We calculated the c-axis lattice thermal conductivity at 300 K and formation energy for 6 crystals that contain indium with PET-OMat-S in UPET 0.3.1. The results are given in the table. The mean atomic mass needed no calculation of the kind described above, since it followed from the formula alone.

```
crystal      structure  c-axis lattice thermal conductivity at 300 K (W/(m K))  mean atomic mass (u)  formation energy (eV/atom)
Al2In3Sb5          R3m                                                       6                   101                       -0.11
Al3Ga2InSb6       P3m1                                                       9                    89                       -0.12
Al2InP3           P3m1                                                      18                    44                       -0.47
InAlN2             R3m                                                      67                    42                       -0.59
ScInN2             R3m                                                      41                    47                       -0.81
ScInN2            P3m1                                                      45                    47                       -0.83
```

The highest formation energy in the table belonged to Al2In3Sb5, at -0.11 eV/atom, while ScInN2 (P3m1) had the lowest formation energy, at -0.83 eV/atom. On the whole, the c-axis lattice thermal conductivity at 300 K was lower where the formation energy was higher. One exception was InAlN2. Its formation energy of -0.59 eV/atom was higher than the -0.81 eV/atom of ScInN2 (R3m), but its c-axis lattice thermal conductivity at 300 K of 67 W/(m K) was higher than the 41 W/(m K) of ScInN2 (R3m). The 3 crystals that contain nitrogen had a mean formation energy of -0.74 eV/atom, against -0.23 eV/atom for the rest.